# Distance to the site's neighbours, density of states near the Fermi level and change in volume per atom across a set of point defects in crystals that contain ruthenium

We have now calculated the distance to the site's neighbours, density of states near the Fermi level and change in volume per atom for 9 point defects in crystals that contain ruthenium, using PBEsol in VASP 6.6.1, and the results are collected in the table.

| crystal | crystal structure | defect | mean distance to neighbours (Å) | DOS within 0.4 eV of the Fermi level (states/eV per atom) | change in volume (%) |
|---|---|---|---|---|---|
| RuWP2 | Pmn2_1 | 25% Zr | 2.5906 | 0.585 | 4.4 |
| Sr2ZrRuO6 | I4/m | 16.7% F | 2.1807 | 0.365 | 2.4 |
| NiRu2 | P-3m1 | 11.1% Ag | 2.6800 | 1.281 | 1.6 |
| ThRu2 | I4_1/amd | Pt-doped, +1% biaxial strain in the (001) plane, cell of 24 atoms | 2.7178 | 1.086 | 0.3 |
| TaNbCo3Ru3 | P-4m2 | 16.7% Ir | 2.6626 | 1.044 | 0.3 |
| AlRu | P4/mmm | Ge-doped, −2.4% biaxial strain in the (001) plane, cell of 32 atoms | 2.5323 | 0.673 | -0.1 |
| RuWO5 | Amm2 | 10% N | 1.8475 | 0.294 | -0.1 |
| YRu3B2 | P6/mmm | Hf-doped, cell of 36 atoms | 3.0831 | 0.630 | -0.6 |
| ZrRuP | Pnma | 25% O | 2.6268 | 0.631 | -1.5 |

As a rough rule here, the larger the distance to the site's neighbours, the higher the density of states near the Fermi level. The trend does not hold for Hf-doped YRu3B2 compared with TaNbCo3Ru3 with 16.7% Ir. With 3.0831 Å against 2.6626 Å, Hf-doped YRu3B2 has the larger distance to the site's neighbours, but its density of states near the Fermi level of 0.630 states/eV per atom is lower than that of TaNbCo3Ru3 with 16.7% Ir, which is 1.044 states/eV per atom.